Crystals of three elements compared by densities of states near the Fermi level

Below are calculated values of densities of states near the Fermi level for 9 crystals of three elements. The calculations used optB88-vdW in VASP. The geometries used here come from an earlier relaxation with LDA. The column of mean atomic mass comes from the formula, not from the calculations.

| crystal | structure | DOS within 0.2 eV of the Fermi level (states/eV per atom) | mean atomic mass (u) |
|---|---|---|---|
| SnPbBi2 | R3m | 0.537 | 186 |
| AgAu2Sn | P-6m2 | 0.493 | 155 |
| SnPbSb2 | R3m | 0.524 | 142 |
| NiAuSn8 | C222 | 0.381 | 121 |
| SiPb2C | R3m | 0.317 | 114 |
| SiSn2C | R3m | 0.210 | 69 |
| Si3Ge4Sn | P3m1 | 0.095 | 62 |
| Ni4Si3Ge | Pm | 0.266 | 49 |
| SiGe2C | R3m | 0.126 | 46 |

Of all entries, SnPbBi2 shows the highest density of states near the Fermi level (0.537 states/eV per atom). The lowest density of states near the Fermi level belongs to Si3Ge4Sn (0.095 states/eV per atom). Sorting by mean atomic mass roughly sorts by density of states near the Fermi level in the same direction. The match is not exact. Compare AgAu2Sn with SnPbSb2. The mean atomic mass of AgAu2Sn is higher, at 155 u versus 142 u. Its density of states near the Fermi level, at 0.493 states/eV per atom versus 0.524 states/eV per atom, is lower all the same. SiGe2C 0.126 states/eV per atom, SiSn2C 0.210 states/eV per atom, SiPb2C 0.317 states/eV per atom: one element is replaced by the one below it in the same group. The density of states near the Fermi level goes up every time. The mean density of states near the Fermi level is 0.203 states/eV per atom for the 5 crystals that contain silicon. It is 0.484 states/eV per atom for the remaining ones.